The effective hole mass, electron affinity, band gap and ionisation energy given here for 17 single layers that contain sulfur were obtained by calculation, with PBE as the method and GPAW 26.7.0 as the code.

\begin{tabular}{lrrrr}
\hline
crystal & hole mass (mₑ) & electron affinity (eV) & band gap (eV) & ionisation energy (eV) \\
\hline
Zr2SnS6 & 0.33 & 5.94 & 0.720 & 6.660 \\
ZrSn2SeS5 & 0.38 & 5.77 & 0.784 & 6.550 \\
Zr3TiS8 & 0.23 & 5.59 & 0.717 & 6.312 \\
ZrHf2TiS8 & 0.23 & 5.58 & 0.706 & 6.283 \\
Hf2TiSeS5 & 0.22 & 5.51 & 0.448 & 5.962 \\
ZrHfTiS6 & 0.23 & 5.48 & 0.772 & 6.256 \\
Zr2TiSe2S4 & 0.18 & 5.41 & 0.427 & 5.833 \\
Hf2TiSe2S4 & 0.18 & 5.39 & 0.388 & 5.782 \\
ZrTiPtS6 & 0.43 & 5.25 & 0.916 & 6.162 \\
ZrHf3SeS7 & 0.25 & 5.14 & 1.050 & 6.194 \\
ZrHf2SeS5 & 0.24 & 5.14 & 1.012 & 6.153 \\
ZrHf3Se6S2 & 0.19 & 5.11 & 0.604 & 5.710 \\
In8Se5S3 & 4.40 & 4.52 & 1.532 & 6.047 \\
Ga7InSe5S3 & 2.87 & 4.17 & 1.773 & 5.939 \\
Ge6Sn2Se5S3 & 0.35 & 3.66 & 1.069 & 4.731 \\
Pb4S3O & 0.35 & 2.98 & 0.890 & 3.870 \\
Pb2SO & 0.46 & 2.90 & 1.292 & 4.188 \\
\hline
\end{tabular}

For most pairs of crystals in the table, the one whose band gap is larger also has the larger effective hole mass. Not every pair fits the tendency. The band gap of ZrHf3SeS7 (1.050 eV) is larger than that of ZrSn2SeS5 (0.784 eV), but the effective hole mass of ZrHf3SeS7, 0.25 mₑ, is smaller than the 0.38 mₑ found for ZrSn2SeS5. The comparison of Ge6Sn2Se5S3 with ZrTiPtS6 gives another exception. Although the band gap of Ge6Sn2Se5S3 is larger at 1.069 eV, against 0.916 eV for ZrTiPtS6, its effective hole mass of 0.35 mₑ is smaller than the 0.43 mₑ found for ZrTiPtS6.